**A table of transverse speed of sound, lattice parameter a and shear modulus for crystals of space group I4/m that contain selenium**

The table gives calculated transverse speed of sound, lattice parameter a and shear modulus for 8 crystals of space group I4/m that contain selenium. The calculations were done in the unnamed code at the PBEsol level.

```
crystal   transverse speed of sound (km/s)    a (Å)  shear modulus (GPa)
Ag4TeSe5                             1.818   8.7120                 25.1
CdSn4Se5                             1.999   9.3070                 25.4
Sr5TeSe4                             2.405   9.9259                 27.3
Zr5Se4                               2.444  10.3361                 39.7
Ti5Se4                               2.989   9.5917                 52.2
Hf5Se4                               2.198  10.3043                 52.4
Nb5Se4                               2.763   9.8575                 59.8
Sc5As4Se                             3.457   8.5502                 60.6
```

Comparing the lattice parameter a with the transverse speed of sound does not show a clear pattern for these crystals. The series Ti5Se4 9.5917 Å, Zr5Se4 10.3361 Å, Hf5Se4 10.3043 Å swaps one element for the next one down its group, and the lattice parameter a goes up at some steps and down at others. The largest lattice parameter a we found belongs to Zr5Se4, at 10.3361 Å. The smallest belongs to Sc5As4Se, at 8.5502 Å.